This table holds calculated volume per atom and density for 18 crystals that contain tin. The calculations used MS2 and were run in VASP. The mean atomic mass is fixed by the formula of each crystal, so it is not an output of the calculations.

```
crystal                    mean atomic mass (u)  volume per atom (Å³)  density (g/cm³)
Si5SnN8 (Pm)                               26.5                11.240             3.92
GeSnO3 (cubic perovskite)                  47.9                12.841             6.19
Si7GeSn2 (Imm2)                            50.7                22.890             3.68
CoCu2SnS4 (Fmm2)                           54.1                19.330             4.65
Mg2Sn (antifluorite)                       55.8                25.833             3.59
SnS2 (I-42d)                               60.9                28.947             3.50
Si3Ge3Sn4 (Imm2)                           77.7                26.375             4.89
Si3Ge6SnPb2 (P31m)                         87.8                25.673             5.68
Sn3As4 (P-43m)                             93.7                27.281             5.70
Nb3Sn (Pm-3n)                              99.4                18.317             9.01
Sn4As3 (R-3m)                              99.9                24.362             6.81
In2NiSn (Heusler)                         101.8                20.566             8.22
ZrPdSn (half-Heusler)                     105.5                21.078             8.31
InPd6Sn (Fm-3m)                           109.0                15.666            11.55
InAg6Sn (Fm-3m)                           110.1                17.973            10.17
SnSb (rock salt)                          120.2                27.989             7.13
Ge4SnPb4C (R3m)                           125.0                28.454             7.29
Sn3Pb (I-42d)                             140.8                27.798             8.41
```

Of the crystals in the table, InPd6Sn has the highest density, at 11.55 g/cm³, and SnS2 has the lowest density, at 3.50 g/cm³. Crystals with a higher mean atomic mass mostly have a higher density as well. Against this trend, SnSb has a density of 7.13 g/cm³, which is lower than the 9.01 g/cm³ of Nb3Sn, although its mean atomic mass of 120.2 u is higher than the 99.4 u of Nb3Sn. I find SnSb to be less dense than Nb3Sn although its atoms are heavier on average. The larger volume per atom accounts for this: 27.989 Å³ for SnSb and 18.317 Å³ for Nb3Sn. Averaged over the 3 crystals that contain indium, the density is 9.98 g/cm³. For the rest it is 5.92 g/cm³.